# Mean nearest-neighbour distance, formation energy and band gap across crystals that contain rubidium

Using PBE as implemented in VASP 6.6.1, we obtain the mean nearest-neighbour distance, formation energy and band gap of 10 crystals that contain rubidium, shown in the table.

| crystal | mean nearest-neighbour distance (Å) | formation energy (eV/atom) | band gap (eV) |
|---|---|---|---|
| Rb4AgCl5 (Immm) | 3.13 | −1.631 | 2.8 |
| Rb2TeCl6 (Fm-3m) | 2.82 | −1.311 | 2.7 |
| Rb3TaSe4 (I-42m) | 2.80 | −1.072 | 2.3 |
| Rb2TaNbO6 (I4mm) | 2.11 | −2.573 | 1.9 |
| Rb2K2Se3S3 (Cm) | 2.69 | −0.787 | 0.9 |
| RbLaAl2As2 (Pm) | 2.80 | −0.489 | 0.3 |
| Rb2HfCdTe4 (P-6m2) | 3.00 | −0.537 | 0.0 |
| RbNaNbSe2 (P3m1) | 2.86 | −0.617 | 0.0 |
| Rb2PtGe2 (P-3m1) | 2.79 | −0.088 | 0.0 |
| Rb5Au3 (P3m1) | 3.44 | −0.131 | 0.0 |

Of all crystals listed, Rb2PtGe2 shows the highest formation energy, at −0.088 eV/atom, while Rb2TaNbO6 shows the lowest, at −2.573 eV/atom. The band gap and the formation energy run in opposite directions, with a larger band gap generally going with a lower formation energy. Rb2TeCl6 departs from this trend: its band gap is larger than that of Rb2TaNbO6 (2.7 eV against 1.9 eV), yet its formation energy is higher (−1.311 eV/atom against −2.573 eV/atom).